### Calculated band gap, volume per atom, formation energy and effective hole mass of crystals that contain tin

The table lists band gap, volume per atom, formation energy and effective hole mass for 13 crystals that contain tin, calculated with LAK in VASP.

| crystal | structure | band gap (eV) | volume per atom (Å³) | formation energy (eV/atom) | hole mass (mₑ) |
|---|---|---|---|---|---|
| SiGeSn2O8 | C2/m | 2.41 | 10.41 | -2.105 | 1.44 |
| Si4SnC5 | R3m | 1.50 | 11.57 | 0.051 | 0.63 |
| Ag2WSnO6 | R-3 | 2.49 | 12.34 | -1.625 | 2.02 |
| HfGe2SnO8 | Cmm2 | 2.64 | 10.99 | -2.370 | 1.71 |
| Sn2O3 | P2_1/c | 1.66 | 14.41 | -1.699 | 1.42 |
| HfSnO4 | R-3m | 3.10 | 10.99 | -2.770 | 1.13 |
| HfSnO3 | R3m | 3.30 | 14.60 | -2.848 | 0.98 |
| SnO2 | rutile | 1.94 | 12.33 | -2.045 | 1.46 |
| HfTiSn2O6 | Amm2 | 2.23 | 13.89 | -2.669 | 0.55 |
| Si2Ge3Sn | Cc | 0.93 | 24.60 | 0.072 | 0.13 |
| HfSnS4 | Imma | 1.04 | 24.03 | -1.131 | 0.81 |
| KSnP | P6_3mc | 1.32 | 30.47 | -0.440 | 0.47 |
| SnPbSb2Cl2O4 | Amm2 | 2.51 | 19.56 | -1.556 | 1.42 |

HfSnO3 has the lowest formation energy in the table, at -2.848 eV/atom. The highest formation energy, 0.072 eV/atom, is found for Si2Ge3Sn. The table shows a tendency for the band gap to be smaller in crystals whose formation energy is higher. Against the trend, SnPbSb2Cl2O4, although its formation energy (-1.556 eV/atom) is higher than that of SnO2 (-2.045 eV/atom), has a band gap of 2.51 eV, which is larger than the 1.94 eV of SnO2. Splitting the table into the 9 crystals that contain oxygen and the rest gives a mean formation energy of -2.187 eV/atom for the first group and -0.362 eV/atom for the second.